For 9 crystals that contain indium, the effective hole mass and mean nearest-neighbour distance given here were calculated with PBE, using GPAW. The mean atomic mass follows from the formula, so it is not a calculated result.

| crystal | hole mass (mₑ) | mean nearest-neighbour distance (Å) | mean atomic mass (u) |
|---|---|---|---|
| Al2InSbAs2 (I-4m2) | 0.11 | 2.57 | 73.4 |
| Al2InAs3 (I-4m2) | 0.14 | 2.52 | 65.6 |
| InB2P3 (R3) | 0.34 | 2.08 | 38.2 |
| Al3InP4 (P3m1) | 0.37 | 2.41 | 40.0 |
| GaInTeSe (C2) | 0.45 | 2.72 | 97.8 |
| AlInCO (P6_3mc) | 0.47 | 2.00 | 42.5 |
| InTl2SbS4 (P-42c) | 0.63 | 2.68 | 96.7 |
| Al2GaInS6 (R3) | 0.66 | 2.43 | 43.1 |
| In2HgS4 (spinel) | 0.92 | 2.61 | 79.8 |

In general, the mean nearest-neighbour distance tends to be larger where the mean atomic mass is higher, though not in every case. Not every pair follows the pattern. For AlInCO and InB2P3, the mean atomic masses are 42.5 u and 38.2 u, so AlInCO has the higher mean atomic mass, yet the mean nearest-neighbour distances are 2.00 Å and 2.08 Å, and the mean nearest-neighbour distance of AlInCO is the smaller one.

With mean atomic masses of 42.5 u and 43.1 u, AlInCO and Al2GaInS6 are almost alike in this respect, yet their mean nearest-neighbour distances of 2.00 Å and 2.43 Å are clearly apart. Among these crystals, GaInTeSe has the largest mean nearest-neighbour distance, at 2.72 Å, and AlInCO the smallest, at 2.00 Å.